None of the values below were measured. The formation energy and band gap of these 8 crystals that contain strontium were calculated with PBE in the unnamed plane-wave code. Mean atomic mass comes straight from the formula rather than from the calculations. One known tendency of PBE is to give band gaps smaller than measured.

```json
[
  {"crystal": "SrLa2O4 (Cmcm)", "formation energy (eV/atom)": -3.141, "band gap (eV)": 2.802, "mean atomic mass (u)": 61.3},
  {"crystal": "SrCaTi2O6 (I-42m)", "formation energy (eV/atom)": -3.126, "band gap (eV)": 2.175, "mean atomic mass (u)": 31.9},
  {"crystal": "SrMnF4 (I4/mcm)", "formation energy (eV/atom)": -3.100, "band gap (eV)": 1.864, "mean atomic mass (u)": 36.4},
  {"crystal": "SrHf2SnO6 (Pmm2)", "formation energy (eV/atom)": -2.879, "band gap (eV)": 3.200, "mean atomic mass (u)": 65.9},
  {"crystal": "Ba2SrNb3O9 (P4/mmm)", "formation energy (eV/atom)": -2.841, "band gap (eV)": 0.000, "mean atomic mass (u)": 52.3},
  {"crystal": "BaSrTiRuO6 (F-43m)", "formation energy (eV/atom)": -2.456, "band gap (eV)": 0.000, "mean atomic mass (u)": 47.0},
  {"crystal": "SrCa2Cu3O6 (Cmmm)", "formation energy (eV/atom)": -1.738, "band gap (eV)": 0.000, "mean atomic mass (u)": 37.9},
  {"crystal": "Sr4PdPb (Pmn2_1)", "formation energy (eV/atom)": -0.451, "band gap (eV)": 0.000, "mean atomic mass (u)": 110.7}
]
```

As a rule, the formation energy falls as the band gap rises in this table. Not every pair fits. With a band gap of 3.200 eV, SrHf2SnO6 is ahead of SrCaTi2O6 at 2.175 eV, but its formation energy of -2.879 eV/atom is higher than the -3.126 eV/atom of SrCaTi2O6.